Each row of the table is one of 13 crystals of space group P6_3/mmc. The columns hold density and volume per atom. These were obtained from calculations with PBE in VASP 6.6.1.

```
crystal   density (g/cm³)  volume per atom (Å³)
Ca3As                2.80                 28.92
Si4C                 3.27                 12.65
Si2C                 3.46                 10.90
CaBeSe               3.64                 19.48
BeSe3                4.39                 23.26
Be2Se3               4.83                 17.54
RbGe2Sb3             5.51                 29.91
Al2Rh                6.00                 14.47
In                   6.93                 27.51
GaW                 10.11                 20.83
PtMo2               12.18                 17.59
Co3W2               13.65                 13.25
LiOs2               14.26                 15.04
```

The volume per atom does not follow the density in any clear way here. To obtain the density in g/cm³, divide the mean atomic mass in u by the volume per atom in Å³. Then multiply the result by 1.6605. The largest volume per atom in the table is that of RbGe2Sb3, 29.91 Å³. The smallest is that of Si2C, 10.90 Å³.